# Calculated density of states near the Fermi level, work function and surface energy for films that contain gallium

VASP calculations with PBEsol gave the density of states near the Fermi level, work function and surface energy of the 8 films that contain gallium set out in the table.

| crystal | crystal structure | film | DOS within 0.2 eV of the Fermi level (states/eV per atom) | work function (eV) | surface energy (J/m²) |
|---|---|---|---|---|---|
| Ta2GaC(10-10) | P6_3/mmc | 8.0 Å | 0.6 | 4.35 | 3.07 |
| AlGaNi4Re2(100) | C2/m | 10.6 Å | 1.2 | 4.84 | 2.51 |
| ZrGa3(100) | I4/mmm | 5.8 Å | 0.7 | 4.16 | 1.68 |
| Ga2Cu(110) | antifluorite | 4.1 Å | 0.4 | 4.49 | 1.03 |
| NbGaSi2(001) | P2_1 | 10.0 Å | 0.4 | 4.42 | 1.00 |
| GaCu2Bi(11-20) | P-6m2 | 8.1 Å | 0.5 | 4.50 | 0.81 |
| Ga2Au(111) | antifluorite | 14.1 Å | 0.4 | 4.35 | 0.79 |
| GaBi(110) | zinc blende | 6.7 Å | 0.2 | 4.31 | 0.43 |

Taken across the table, the crystals with the higher surface energy mostly show the higher density of states near the Fermi level too. It does not hold for Ga2Cu(110) against GaCu2Bi(11-20): surface energy 1.03 J/m² against 0.81 J/m², but density of states near the Fermi level 0.4 states/eV per atom against 0.5 states/eV per atom, so the density of states near the Fermi level of Ga2Cu(110) is lower. Of the crystals listed, AlGaNi4Re2(100) has the highest density of states near the Fermi level, at 1.2 states/eV per atom, whilst GaBi(110) has the lowest, at 0.2 states/eV per atom.